So far I have finished 7 point defects in crystals that contain scandium. The table shows their density of states near the Fermi level and distance to the site's neighbours, all calculated with r2SCAN in the unnamed code.

```json
[
  {"crystal": "Sc5Ta5Ge6", "crystal structure": "Pm", "defect": "16.7% Bi", "DOS within 0.4 eV of the Fermi level (states/eV per atom)": 0.63, "mean distance to neighbours (Å)": 2.9598},
  {"crystal": "Mg2Sc6O", "crystal structure": "Fm-3m", "defect": "Ni-doped, cell of 36 atoms", "DOS within 0.4 eV of the Fermi level (states/eV per atom)": 1.01, "mean distance to neighbours (Å)": 3.0900},
  {"crystal": "Sc4GaPt3", "crystal structure": "R-3m", "defect": "Si-doped, cell of 32 atoms", "DOS within 0.4 eV of the Fermi level (states/eV per atom)": 0.55, "mean distance to neighbours (Å)": 3.0261},
  {"crystal": "ScAl", "crystal structure": "CsCl type", "defect": "Ni-doped, cell of 32 atoms", "DOS within 0.4 eV of the Fermi level (states/eV per atom)": 0.46, "mean distance to neighbours (Å)": 2.6298},
  {"crystal": "Sc5N4", "crystal structure": "R-3m", "defect": "25% P", "DOS within 0.4 eV of the Fermi level (states/eV per atom)": 0.33, "mean distance to neighbours (Å)": 2.5329},
  {"crystal": "Sc6In2O", "crystal structure": "Fm-3m", "defect": "Cd-doped, cell of 36 atoms", "DOS within 0.4 eV of the Fermi level (states/eV per atom)": 1.01, "mean distance to neighbours (Å)": 3.1701},
  {"crystal": "Sc3InN", "crystal structure": "Pm-3m", "defect": "Sn-doped, cell of 35 atoms", "DOS within 0.4 eV of the Fermi level (states/eV per atom)": 0.48, "mean distance to neighbours (Å)": 3.1518}
]
```

On the whole, a larger distance to the site's neighbours is mostly found in the crystals whose density of states near the Fermi level is higher. I note an exception in Sc5Ta5Ge6 with 16.7% Bi compared with Sn-doped Sc3InN: its density of states near the Fermi level is higher (0.63 states/eV per atom versus 0.48 states/eV per atom), while its distance to the site's neighbours is smaller (2.9598 Å versus 3.1518 Å).